## Crystals of space group C2/c: calculated volume per atom, formation energy and band gap

Below are the calculated volume per atom, formation energy and band gap of 11 crystals of space group C2/c. All values come from PBEsol calculations in Quantum ESPRESSO. Compared with measurement, PBEsol usually gives band gaps that are too small.

```
crystal   volume per atom (Å³)  formation energy (eV/atom)  band gap (eV)
Sc2Ge2O7                12.371                     -2.6237          4.350
PtP2                    16.476                     -0.6341          0.000
Zr3HfO8                 11.041                     -3.5488          4.117
FeAs4                   17.857                     -0.1333          0.147
NaCdBO3                 11.932                     -1.8331          2.026
Zr3HfS8                 20.115                     -1.5069          0.805
ZnGeO3                  11.156                     -1.6146          1.833
La2SeO6                 14.108                     -2.4478          3.283
SiO2                    15.107                     -2.8722          5.683
Zr3HfSe8                23.111                     -1.2074          0.494
MoP4                    15.902                     -0.4200          0.000
```

The volume per atom and the formation energy tend to rise together: a larger volume per atom usually comes with a higher formation energy. The tendency fails for SiO2 and ZnGeO3. Although SiO2 has the larger volume per atom, 15.107 Å³ against 11.156 Å³, its formation energy of -2.8722 eV/atom is lower than the -1.6146 eV/atom of ZnGeO3. The mean volume per atom is 12.619 Å³ for the 6 crystals that contain oxygen and 18.692 Å³ for all others. Along Zr3HfO8 11.041 Å³, Zr3HfS8 20.115 Å³, Zr3HfSe8 23.111 Å³, where a single element moves down its group, the volume per atom grows at each step. Although the volume per atom of Zr3HfO8 (11.041 Å³) is close to that of ZnGeO3 (11.156 Å³), their formation energy differs clearly: -3.5488 eV/atom against -1.6146 eV/atom.